### Table of density, shear modulus and Poisson's ratio for crystals that contain iron

Included here are 12 crystals that contain iron, each with its density, shear modulus and Poisson's ratio. The calculations were carried out in SevenNet at the SevenNet-l3i5 level.

\begin{tabular}{lrrr}
\hline
crystal & density (g/cm³) & shear modulus (GPa) & Poisson's ratio \\
\hline
CdFeCoPb (P4mm) & 10.623 & 18.6 & 0.4086 \\
TiFeCu2Se4 (I-42m) & 5.077 & 11.0 & 0.3961 \\
TiFe2BiO6 (R3) & 6.326 & 31.0 & 0.3902 \\
AlInFe6C2 (Fm-3m) & 7.531 & 70.3 & 0.3649 \\
CrAlFe2 (Heusler) & 6.948 & 59.1 & 0.3641 \\
MnFe2Ni2Pd (Cm) & 8.611 & 44.0 & 0.3598 \\
Ta5NbFe7 (R3m) & 12.624 & 72.5 & 0.3466 \\
FeCoPt6 (P4mm) & 18.306 & 88.0 & 0.3393 \\
FeRuSiP (Pm) & 7.169 & 85.4 & 0.3292 \\
FeCoNiPt (Pmmm) & 12.478 & 80.3 & 0.3248 \\
FeIr3 (Cu3Au type) & 19.010 & 140.0 & 0.2897 \\
BaSr2CdFe2O6 (Cm) & 5.638 & 42.1 & 0.2780 \\
\hline
\end{tabular}

In most cases, the entries with a higher Poisson's ratio are those with a lower shear modulus. One counter-example is Ta5NbFe7, whose Poisson's ratio of 0.3466 is higher than the 0.2780 of BaSr2CdFe2O6. Even so, its shear modulus is higher, at 72.5 GPa compared with 42.1 GPa. At 0.4086, the Poisson's ratio of CdFeCoPb is the highest in the table, whereas that of BaSr2CdFe2O6, at 0.2780, is the lowest.